### Point defects in crystals that contain tellurium: calculated defect formation energy and maximum gap near the Fermi level

For 10 point defects in crystals that contain tellurium, the following table gives the defect formation energy and maximum gap near the Fermi level. These values come from calculations with PBEsol, carried out in Quantum ESPRESSO.

```
crystal      crystal structure                                                       defect  defect formation energy (eV)  max. gap near the Fermi level (eV)
MoTe2                        –                          Mo vacancy, sheet, cell of 35 atoms                           3.1                                 0.5
Mg2CdHgTe4                  Cm         Te vacancy (next to 2 Cd and 2 Mg), cell of 31 atoms                           2.7                                 1.2
MgZnTe2                   P3m1                                 Zn vacancy, cell of 35 atoms                           2.6                                 1.3
Mn2TeSe                   R-3m                                 Te vacancy, cell of 27 atoms                           2.4                                 0.4
MgMnTe2                   P3m1            Mn-on-Mg antisite (site 3 of 3), cell of 36 atoms                           1.9                                 0.3
HgZnTe2                   P3m1  Hg-on-Te antisite (next to 3 Hg and 1 Zn), cell of 36 atoms                           1.3                                 0.3
Bi3SbTe6                     –            Te vacancy (site 5 of 6), sheet, cell of 19 atoms                           1.3                                 0.4
Zn6Te2SeS3                Pmm2                            Li interstitial, cell of 25 atoms                           0.5                                 1.0
Mg2Zn4Te3S3               P3m1             S-on-Te antisite (site 2 of 3), cell of 36 atoms                          −0.9                                 0.7
Mg3TeSe2                 P-3m1                          Se-on-Te antisite, cell of 54 atoms                          −0.9                                 0.5
```

Knowing the maximum gap near the Fermi level of a crystal in this table tells us little about its defect formation energy, since the two are not related in any evident way.

Each defect here is neutral, and its energy is calculated for atoms exchanged with the pure elements.